Calculations with PBEsol+D3, performed in PySCF 2.15.1, provide the band gaps of the 7 crystals of three elements shown below. The calculations start from structures previously relaxed with HSE06. Values of the mean atomic mass come from the chemical formula alone and are not outputs of the calculations.

| crystal | structure | mean atomic mass (u) | band gap (eV) |
|---|---|---|---|
| Li6NCl3 | P-3m1 | 16.20 | 2.1 |
| B2AsN | P-4m2 | 27.64 | 0.0 |
| Li6Br3N | P-3m1 | 29.54 | 1.9 |
| MgSnO3 | cubic perovskite | 38.20 | 0.9 |
| CaSnO3 | cubic perovskite | 41.36 | 1.5 |
| Li6I3N | P-3m1 | 43.63 | 2.1 |
| BaSnO3 | cubic perovskite | 60.81 | 0.6 |

For the 3 crystals that contain lithium, the mean band gap comes to 2.0 eV, whereas the other crystals average 0.8 eV. A trend linking the band gap to the mean atomic mass cannot be discerned among these values.

Calculations with PBEsol+D3 generally underestimate band gaps compared with measurement.